Computed values of formation energy and volume per atom for crystals that contain tellurium

Calculations with PET-MAD-S 1.6 in UPET were carried out for 12 crystals that contain tellurium. The table gives the resulting formation energy and volume per atom.

```
crystal              formation energy (eV/atom)  volume per atom (Å³)
Mg2Zn3Te5 (Imm2)                         -0.780                30.488
GeTe (zinc blende)                        0.227                37.890
PtGe3TeSe3 (P4/mmm)                      -0.054                21.567
Hf3SnTeSe2S5 (Cm)                        -1.318                24.934
Zn2Cd2TeS3 (Pm)                          -0.799                24.523
Hg3TeS2 (P3m1)                           -0.184                29.074
BaAl4PbTe8 (P422)                        -0.824                34.203
Hg3Te2Se (I-4m2)                         -0.220                33.582
LaTeF (P6_3mc)                           -2.917                28.193
Zn3Pb2Te4Se (Imm2)                       -0.462                33.571
Ga2TeS (Fmmm)                            -0.385                25.639
HfGeTe4 (Cmc2_1)                         -0.543                30.787
```

GeTe shows the highest formation energy, 0.227 eV/atom, whereas LaTeF shows the lowest, -2.917 eV/atom. No clear relation between the formation energy and the volume per atom is apparent in this table. The mean formation energy is -0.123 eV/atom among the 3 crystals that contain germanium and -0.877 eV/atom among those that do not.